# Surface energy, ionisation energy and minimum direct gap calculated for films that contain zinc

Listed here are 13 films that contain zinc together with their surface energy, ionisation energy and minimum direct gap, which were obtained from PBEsol calculations in Quantum ESPRESSO 7.5.

| crystal | crystal structure | film | surface energy (J/m²) | ionisation energy (eV) | minimum direct gap (eV) |
|---|---|---|---|---|---|
| Mg3Zn2O5(001) | Immm | 7.5 Å | 2.2 | 4.1 | 0.95 |
| YZnPO(11-20) | R-3m | 7.7 Å | 1.1 | 4.2 | 1.42 |
| MgZnO2(100) | Pmmn | 7.5 Å | 2.0 | 4.8 | 0.63 |
| ZnS(10-10) | P6_3mc | 4.4 Å | 0.9 | 4.9 | 0.77 |
| Zn5Te4Se(100) | Imm2 | 6.4 Å | 0.4 | 5.3 | 1.69 |
| MgZnHgTe3(11-20) | P3m1 | 4.5 Å | 0.2 | 5.5 | 2.03 |
| ScZnAlO4(11-20) | R3m | 4.9 Å | 0.8 | 5.9 | 2.49 |
| MgZnSe2(11-20) | R3m | 10.2 Å | 0.4 | 5.9 | 2.13 |
| ZnCd3Se2S2(010) | Cm | 10.3 Å | 0.3 | 5.9 | 1.65 |
| Zn3BeSeS3(11-20) | R3m | 9.4 Å | 0.4 | 5.9 | 2.45 |
| Zn4CdSeS4(11-20) | R3m | 7.8 Å | 0.4 | 6.0 | 2.08 |
| MgZn3Cd2S6(10-10) | P31m | 11.7 Å | 0.4 | 6.2 | 2.23 |
| CaZnF4(010) | Cmmm | 14.1 Å | 0.5 | 7.9 | 4.33 |

- Across the table, the ionisation energy ranges from 4.1 eV for Mg3Zn2O5(001) to 7.9 eV for CaZnF4(010).
- There is a general tendency for the ionisation energy to be higher where the minimum direct gap is larger.
- Compared with Zn4CdSeS4(11-20), ScZnAlO4(11-20) has a larger minimum direct gap (2.49 eV vs. 2.08 eV) and still a lower ionisation energy (5.9 eV vs. 6.0 eV), contrary to the trend.
- Averaged over the 4 entries that contain oxygen, the ionisation energy is 4.8 eV, whereas the remaining crystals average 5.9 eV.